Listed here are 19 crystals of space group P4/mmm together with their formation energy and volume per atom. The calculations used PBEsol as implemented in VASP 6.6.1. Only the mean atomic mass is not calculated. It is fixed by the formula.

```
crystal	mean atomic mass (u)	formation energy (eV/atom)	volume per atom (Å³)
Y2AlRuO6	40.19	-2.57	10.825
BaZrFe2O6	43.62	-2.09	10.656
NaYSn2O6	44.53	-2.10	12.857
BaSrTiNbO6	46.17	-3.13	12.791
Mn6ZnGaC2	48.88	-0.12	10.790
Eu2ZrTiO6	53.90	-3.27	12.903
Co2SiGe	54.65	-0.34	11.214
La3Al2BiO9	54.91	-2.72	12.843
K3TaBi2O9	57.35	-1.68	14.069
Sr2CrAuO4	61.03	-1.81	14.208
Ba2YAg3O6	65.26	-1.67	16.750
NbGaNi2	70.00	-0.34	12.780
NbV	71.92	0.05	15.266
Ta3NbC4	85.47	-0.67	10.974
Sc2CoPb	89.01	-0.37	19.302
NiCu4Ag2Pt	90.46	0.04	12.987
SnPbSeS	109.24	-0.49	26.093
NiPt	126.89	-0.09	12.826
Hg3PbTe3Se	158.84	-0.12	27.659
```

Crystals with a higher formation energy mostly have a higher mean atomic mass as well. Mn6ZnGaC2 and Ba2YAg3O6 go against this: Mn6ZnGaC2 has the higher formation energy of the two (-0.12 eV/atom against -1.67 eV/atom), yet its mean atomic mass is lower, 48.88 u against 65.26 u. Split by whether they contain oxygen, the crystals differ in mean formation energy: -2.34 eV/atom for those 9, -0.24 eV/atom for the others.